The table lists the elastic constant C44, Poisson's ratio, elastic constant C13 and volume per atom of 11 crystals of three elements, calculated with PET-OMAD-S in UPET 0.3.1.

```
crystal	C44 (GPa)	Poisson's ratio	C13 (GPa)	volume per atom (Å³)
HgZnTe2 (P-4m2)	23.90	0.34	39	31.2
Zn3CdS4 (P3m1)	22.95	0.33	45	20.5
Mg2Pd3O8 (P6_3mc)	42.64	0.32	87	11.1
Zn3CdSe4 (P3m1)	19.87	0.32	36	23.8
CsKS (P4/nmm)	6.17	0.32	15	34.6
CaCd2Sb2 (P-3m1)	12.05	0.32	24	27.8
Zn2BeS3 (P3m1)	34.79	0.29	46	17.5
Ge4TeS3 (R-3m)	58.22	0.27	52	20.6
ZrSnS4 (I-4)	9.73	0.27	12	28.3
Hf3Si3N8 (R-3m)	127.71	0.25	126	10.7
VMo4Si10 (I4/mmm)	162.48	0.19	91	13.1
```

- For most crystals in the table, a higher elastic constant C44 is accompanied by a higher elastic constant C13.
- An exception to this tendency is HgZnTe2: its elastic constant C44 is higher than that of Zn3CdS4 (23.90 GPa against 22.95 GPa), yet its elastic constant C13 is lower (39 GPa against 45 GPa).
- A mean elastic constant C13 of 34 GPa is obtained for the 5 crystals that contain sulfur, compared with 67 GPa for the others.
- Of all entries, Hf3Si3N8 has the highest elastic constant C13, at 126 GPa, and ZrSnS4 the lowest, at 12 GPa.